**Poisson's ratio and longitudinal speed of sound across elemental crystals**

This covers 10 elemental crystals. For each one the table gives Poisson's ratio and longitudinal speed of sound, calculated with PET-OMAD-S in UPET.

```
crystal  structure  Poisson's ratio  longitudinal speed of sound (km/s)
P             R-3m            0.105                                 7.1
Si            C2/m            0.256                                 8.0
Si        P6_3/mmc            0.256                                 8.1
Sn             R-3            0.284                                 3.2
W            Pm-3n            0.309                                 5.0
W              bcc            0.322                                 4.8
In            Cmce            0.348                                 2.9
Tl             bcc            0.421                                 1.9
Pd            R-3m            0.423                                 4.5
Nb           Fd-3m            0.425                                 4.8
```

For Poisson's ratio, Nb is at the top with 0.425. P is at the bottom with 0.105. There is a rough inverse trend. A higher Poisson's ratio mostly comes with a lower longitudinal speed of sound. The trend breaks for Nb and In. Their Poisson's ratios are 0.425 and 0.348, their longitudinal speeds of sound 4.8 km/s and 2.9 km/s. So Nb has the higher Poisson's ratio but a higher longitudinal speed of sound.